The table lists the extinction coefficient at 193 nm, refractive index at 589 nm and extinction coefficient at 589 nm of 8 crystals that contain magnesium, calculated with r2SCAN (shifted to the evGW0@r2SCAN gap) in VASP.

```
crystal,structure,extinction coefficient at 193 nm,refractive index at 589 nm,extinction coefficient at 589 nm
Mg2GaAgS4,I-42m,0.9,2.18,0.000
Mg4GaInAg2S8,Amm2,0.9,2.20,0.000
Mg2InAgS4,I-42m,1.2,2.21,0.000
MgP4,P2_1/c,2.4,3.28,0.070
Mg2AsP7,P1,2.5,3.37,0.112
MgAs2P2,P2_1/c,2.7,3.62,0.236
MgAs3P,Pc,2.7,3.79,0.355
MgAs4,P2_1/c,2.6,3.91,0.457
```

Among the listed crystals, the refractive index at 589 nm of MgAs4 is highest and that of Mg2GaAgS4 is lowest, with 3.91 and 2.18 respectively. Crystals with a higher extinction coefficient at 589 nm tend to have a higher refractive index at 589 nm as well. Of the crystals listed, 3 contain sulfur. Their mean refractive index at 589 nm is 2.20, against 3.59 for the remaining entries.